Below are outward shift of the neighbours and maximum shift of a host atom of 11 point defects in crystals that contain tungsten, calculated with PET-OMat-S using UPET 0.3.1.

\begin{tabular}{lrrrr}
\hline
crystal & crystal structure & defect & mean outward shift of neighbours (Å) & max. shift of a host atom (Å) \\
\hline
WSi2 & I4/mmm & W vacancy, cell of 26 atoms & -0.02 & 0.0 \\
WMoSi4C6 & P3m1 & C vacancy (site 5 of 6), cell of 47 atoms & -0.10 & 0.3 \\
AlWBi & I4mm & Al vacancy, cell of 26 atoms & 0.00 & 0.3 \\
W2MoS6 & – & S vacancy (next to 2 Mo and 1 W), sheet, cell of 26 atoms & 0.01 & 0.1 \\
TaCo6W & P4/mmm & W-on-Co antisite (next to 8 Co and 4 W), −3.6\% biaxial strain in the (001) plane, cell of 32 atoms & 0.06 & 0.1 \\
SrWO4 & I4\_1/a & Sr vacancy, cell of 23 atoms & 0.23 & 0.6 \\
Nb3WSi8 & Immm & Nb vacancy (site 2 of 2), cell of 35 atoms & 0.01 & 0.1 \\
W3Mo5N8 & Cm & W-on-Mo antisite (site 3 of 3), cell of 32 atoms & -0.01 & 0.0 \\
WMoSi3Ge & Amm2 & W vacancy, cell of 35 atoms & -0.04 & 0.1 \\
W2Mo3C5 & P-6m2 & W vacancy, cell of 39 atoms & 0.08 & 0.1 \\
Ag3Ir3W4Mo2 & Pm & Mo vacancy (next to 4 Ag, 4 Ir, 1 Mo and 3 W), cell of 23 atoms & -0.02 & 0.1 \\
\hline
\end{tabular}

At 0.23 Å, the outward shift of the neighbours of the Sr vacancy in SrWO4 is the largest here. The outward shift of the neighbours of the C vacancy in WMoSi4C6, -0.10 Å, is the smallest. In this set, the outward shift of the neighbours shows no clear trend with the maximum shift of a host atom. Split the table: the 4 crystals that contain silicon average -0.04 Å in outward shift of the neighbours, the others 0.05 Å.